# Table of Young's modulus, isotopically pure lattice thermal conductivity at 300 K and mean nearest-neighbour distance for crystals of four elements

Calculated values of Young's modulus, isotopically pure lattice thermal conductivity at 300 K and mean nearest-neighbour distance are tabulated for 6 crystals of four elements. The method is PBEsol and the program VASP.

| crystal | Young's modulus (GPa) | lattice thermal conductivity at 300 K, single isotopes (W/(m K)) | mean nearest-neighbour distance (Å) |
|---|---|---|---|
| BaCaLi2Sb2 (P-3m1) | 69.19 | 2 | 2.98 |
| AlGa2Sb2As (Imm2) | 84.54 | 23 | 2.52 |
| AlGa2AsP2 (Cm) | 118.88 | 30 | 2.37 |
| SrSnB2O6 (R-3) | 130.82 | 7 | 1.56 |
| Ba2ZnWO6 (Fm-3m) | 164.17 | 4 | 2.14 |
| Zr2SiGeO8 (I-4) | 253.37 | 11 | 1.79 |

The extremes of Young's modulus are Zr2SiGeO8 with 253.37 GPa and BaCaLi2Sb2 with 69.19 GPa. Where the Young's modulus is higher, the mean nearest-neighbour distance is mostly smaller.

Compare Ba2ZnWO6 with SrSnB2O6: the Young's modulus is 164.17 GPa and 130.82 GPa respectively, so Ba2ZnWO6 has the higher Young's modulus, yet its mean nearest-neighbour distance is larger (2.14 Å against 1.56 Å). The mean Young's modulus is 182.79 GPa over the 3 crystals that contain oxygen and 90.87 GPa over the remainder.